We calculated the formation energy, elastic constant C12, maximum zone-centre phonon frequency without LO shift and mean nearest-neighbour distance of 9 crystals that contain titanium with SevenNet-l3i5. The calculations used SevenNet 0.13.0. The table gives the results.

```
crystal              formation energy (eV/atom)  C12 (GPa)  max. phonon at Γ, no LO shift (cm⁻¹)  mean nearest-neighbour distance (Å)
HfTiPb2O6 (Fm-3m)                         -2.42     105.94                                   802                                 2.17
Mg2TiGeO6 (R3)                            -2.52     139.99                                   676                                 1.92
Ti3Cr3Al2C4 (P-3m1)                       -0.47     139.49                                   664                                 2.15
TiMoCN (P4/mmm)                           -0.71     316.47                                   612                                 2.14
Ti2NbP2C (P3m1)                           -0.99      84.33                                   570                                 2.34
Ti3NbN4 (P4/mmm)                          -1.55     257.89                                   556                                 2.12
TiNiSi4 (R-3m)                            -0.36      98.04                                   422                                 2.40
TiPbSeO2 (P4mm)                           -1.78      79.66                                   419                                 2.18
Ti3Mn3Sn2 (P-6m2)                         -0.17      68.06                                   241                                 2.73
```

In most cases, a larger mean nearest-neighbour distance goes with a lower elastic constant C12. TiMoCN and Mg2TiGeO6 go against this trend. The mean nearest-neighbour distance of TiMoCN is larger (2.14 Å against 1.92 Å). Yet its elastic constant C12 is higher: 316.47 GPa against 139.99 GPa. For elastic constant C12, TiMoCN stands at the top with 316.47 GPa. Ti3Mn3Sn2 stands at the bottom with 68.06 GPa.